**The longitudinal speed of sound and elastic constant C44 of crystals with the rock-salt structure from calculation**

The table below collects the longitudinal speed of sound and elastic constant C44 of 12 crystals with the rock-salt structure, all of which were calculated at the SevenNet-0 level with SevenNet.

| crystal | longitudinal speed of sound (km/s) | C44 (GPa) |
|---|---|---|
| RbCl | 2.88 | 5.45 |
| PbS | 3.30 | 13.76 |
| KCl | 3.40 | 3.75 |
| BaSe | 3.71 | 15.44 |
| HfGe | 3.79 | 13.10 |
| CaSe | 4.56 | 20.82 |
| NaCl | 4.57 | 11.83 |
| LiCl | 5.87 | 25.42 |
| HfC | 6.04 | 120.77 |
| ZrP | 6.39 | 35.33 |
| ScP | 6.81 | 30.14 |
| TiN | 9.57 | 94.76 |

On the whole, the elastic constant C44 and the longitudinal speed of sound rise together: where the elastic constant C44 is higher, the longitudinal speed of sound is usually higher too. One pair that goes against it is BaSe and NaCl. Although BaSe has the higher elastic constant C44, 15.44 GPa compared with 11.83 GPa, its longitudinal speed of sound of 3.71 km/s is lower than the 4.57 km/s of NaCl. At one end of the range of longitudinal speeds of sound stands TiN with 9.57 km/s, at the other RbCl with 2.88 km/s.